Using GPAW 26.7.0 at the PBE level, the change in volume per atom and distance to the site's neighbours were worked out for 13 point defects in crystals that contain germanium, as the table shows.

| crystal | crystal structure | defect | change in volume (%) | mean distance to neighbours (Å) |
|---|---|---|---|---|
| Si5Ge3SnC3 | Pm | 10% Al | 0.1 | 2.0320 |
| Si3Ge5Sn2 | Imm2 | 10% P | -0.9 | 2.3968 |
| SiGe2 | C2/m | 12.5% Mn | 0.4 | 2.4305 |
| SiGe15 | Pm | 6.67% P | -0.5 | 2.4545 |
| Ge2Sn | P3m1 | P-doped, cell of 24 atoms | -1.8 | 2.4839 |
| BeGeAs2 | R3m | Ga-doped, cell of 28 atoms | 2.9 | 2.4910 |
| Ge | P4_32_12 | Al-doped, cell of 24 atoms | -0.7 | 2.5446 |
| BaAlGe | P-6m2 | Zn-doped, +2.25% biaxial strain in the (0001) plane, cell of 24 atoms | -0.4 | 2.5640 |
| SiGe5 | R3 | In-doped, cell of 24 atoms | 2.3 | 2.6113 |
| Si5Ge3 | Cm | 8.33% Bi | 1.9 | 2.6894 |
| GeSn | zinc blende | 12.5% As | 1.5 | 2.7551 |
| Mg8SiGe3 | Pm-3m | Bi-doped, cell of 24 atoms | 3.1 | 2.9087 |
| Ca2CdGe | Fmmm | 25% Hf | -5.5 | 3.4405 |

In this table, the change in volume per atom and the distance to the site's neighbours showed no clear relation to each other.